**Crystals that contain boron, band gap and elastic constant C12**

This table holds the calculated band gap and elastic constant C12 of 11 crystals that contain boron. The calculations were done in the unnamed plane-wave code at the PBE level.

| crystal | structure | band gap (eV) | C12 (GPa) |
|---|---|---|---|
| AlBO3 | R-3c | 5.857 | 138.66 |
| ScBO3 | R-3c | 4.169 | 122.71 |
| GaBO3 | R-3c | 3.804 | 148.39 |
| Al3BN4 | P-43m | 3.366 | 160.21 |
| InBO3 | R-3c | 2.635 | 123.05 |
| ScAlB2N4 | P-42m | 2.156 | 188.67 |
| Al3BAs4 | P-43m | 0.541 | 53.32 |
| InB3N4 | P3m1 | 0.000 | 100.65 |
| MgB2 | P6/mmm | 0.000 | 55.05 |
| InBP2 | P3m1 | 0.000 | 47.42 |
| InBSb2 | P-4m2 | 0.000 | 38.65 |

ScAlB2N4 has the highest elastic constant C12 of all entries (188.67 GPa), while InBSb2 has the lowest (38.65 GPa). On the whole, a larger band gap tends to come with a higher elastic constant C12. This does not hold for ScBO3 and ScAlB2N4. The band gap of ScBO3 is larger (4.169 eV against 2.156 eV), but its elastic constant C12 of 122.71 GPa is lower than the 188.67 GPa of ScAlB2N4. If you take only the 3 crystals that contain nitrogen, the mean elastic constant C12 is 149.84 GPa, compared with 90.91 GPa for the rest. Stepping down the group in AlBO3 138.66 GPa, GaBO3 148.39 GPa, InBO3 123.05 GPa, the elastic constant C12 goes up at some steps and down at others. Measured band gaps are usually larger than those calculated with PBE.